**Results for crystals of space group P2_1/m: band gap, formation energy and mean nearest-neighbour distance**

The band gap, formation energy and mean nearest-neighbour distance in this table rest on calculations with LDA in CP2K 2026.2 and cover 7 crystals of space group P2_1/m. The formula of each crystal fixes its mean atomic mass, so this column is not a calculated result.

| crystal | mean atomic mass (u) | band gap (eV) | formation energy (eV/atom) | mean nearest-neighbour distance (Å) |
|---|---|---|---|---|
| ZrTiSe4 | 76 | 0.162 | −1.19 | 2.586 |
| ZrTiO4 | 34 | 2.887 | −3.57 | 1.964 |
| Si3C | 24 | 0.000 | 0.67 | 1.996 |
| MoTe2 | 117 | 0.000 | −0.20 | 2.725 |
| ZrTiS4 | 45 | 0.326 | −1.60 | 2.447 |
| Ag3SiP7 | 52 | 0.216 | −0.08 | 2.259 |
| BiP2 | 90 | 0.000 | 0.19 | 2.355 |

In most pairs of crystals, the one with the higher formation energy has the smaller band gap. One exception involves Ag3SiP7 and ZrTiSe4. The formation energy of Ag3SiP7 (−0.08 eV/atom) exceeds that of ZrTiSe4 (−1.19 eV/atom), while its band gap (0.216 eV) is larger than that of ZrTiSe4 (0.162 eV). In the series ZrTiO4 2.887 eV, ZrTiS4 0.326 eV, ZrTiSe4 0.162 eV, one element moves down its group of the periodic table, and the band gap falls at each step.